# Log entry, crystals of space group P3m1 that contain nitrogen: basal-plane thermal expansion coefficient at 300 K, longitudinal speed of sound, Poisson's ratio and Grüneisen parameter

What follows are 8 crystals of space group P3m1 that contain nitrogen with their basal-plane thermal expansion coefficient at 300 K, longitudinal speed of sound, Poisson's ratio and Grüneisen parameter. Every value comes from our own PET-OMAD-S calculations in UPET 0.3.1.

| crystal | basal-plane thermal expansion coefficient at 300 K (×10⁻⁶/K) | longitudinal speed of sound (km/s) | Poisson's ratio | Grüneisen parameter at 300 K |
|---|---|---|---|---|
| GaBPN | 4.06 | 8.3 | 0.22 | 0.82 |
| AlBPN | 3.98 | 10.0 | 0.25 | 0.73 |
| Al2GaN3 | 3.34 | 8.9 | 0.26 | 0.78 |
| AlGa2N3 | 3.73 | 7.9 | 0.26 | 0.80 |
| InB2N3 | 8.32 | 8.1 | 0.28 | 1.36 |
| InBPN | 5.93 | 6.5 | 0.29 | 0.75 |
| Al2PN | 10.37 | 7.9 | 0.32 | 0.78 |
| YScN2 | 8.90 | 6.9 | 0.33 | 1.04 |

The highest longitudinal speed of sound belongs to AlBPN, with 10.0 km/s, and the lowest longitudinal speed of sound to InBPN, with 6.5 km/s. On the whole, the Poisson's ratio goes down as the longitudinal speed of sound goes up. Expect some exceptions. For InB2N3 and AlGa2N3 the rule breaks down. The longitudinal speed of sound is 8.1 km/s for InB2N3 and 7.9 km/s for AlGa2N3, while the Poisson's ratio is 0.28 for InB2N3 and 0.26 for AlGa2N3, so the Poisson's ratio of InB2N3 is higher. For AlBPN 10.0 km/s, GaBPN 8.3 km/s, InBPN 6.5 km/s, where one element steps down its group, the longitudinal speed of sound drops steadily from one member to the next.